# Calculated minimum optical phonon frequency, volume per atom, maximum zone-centre phonon frequency without LO shift and bulk modulus of crystals of three elements

For 9 crystals of three elements, the minimum optical phonon frequency, volume per atom, maximum zone-centre phonon frequency without LO shift and bulk modulus were calculated with MACE-MPA-0 using MACE. The results are given in the table below.

| crystal | structure | min. optical phonon at Γ (cm⁻¹) | volume per atom (Å³) | max. phonon at Γ, no LO shift (cm⁻¹) | bulk modulus (GPa) |
|---|---|---|---|---|---|
| Hf3TiSi4 | Cmmm | 75.9 | 18.25 | 349.1 | 109.1 |
| HfCoO3 | R3c | 89.4 | 11.90 | 714.6 | 164.2 |
| Ga2BiAs | P3m1 | 39.3 | 28.63 | 215.4 | 42.4 |
| HfV3O8 | C2/m | -126.9 | 10.97 | 770.0 | 211.0 |
| Sn7Se5S2 | R-3m | 12.7 | 26.93 | 205.2 | 49.6 |
| TaAlCo | Cmmm | 84.9 | 14.27 | 335.4 | 173.8 |
| Rb3K3Bi2 | P-6m2 | 23.0 | 49.76 | 109.9 | 10.1 |
| LiIn2Cu3 | P-6m2 | 34.1 | 18.74 | 270.8 | 53.6 |
| HfMoSi4 | F222 | 123.9 | 14.88 | 340.8 | 186.1 |

Crystals with a higher bulk modulus generally had a smaller volume per atom, although the trend was not strict. The trend was broken by HfMoSi4 and HfCoO3: although the bulk modulus was higher for HfMoSi4 (186.1 GPa) than for HfCoO3 (164.2 GPa), the volume per atom of HfMoSi4 was larger, at 14.88 Å³ against 11.90 Å³. A mean bulk modulus of 167.6 GPa was found for the 4 crystals that contain hafnium, against 65.9 GPa for the others. Among these crystals, the bulk modulus reached its maximum of 211.0 GPa for HfV3O8 and its minimum of 10.1 GPa for Rb3K3Bi2.

Negative values in the table denote imaginary phonon frequencies, which indicated that the structure was not stable in this form.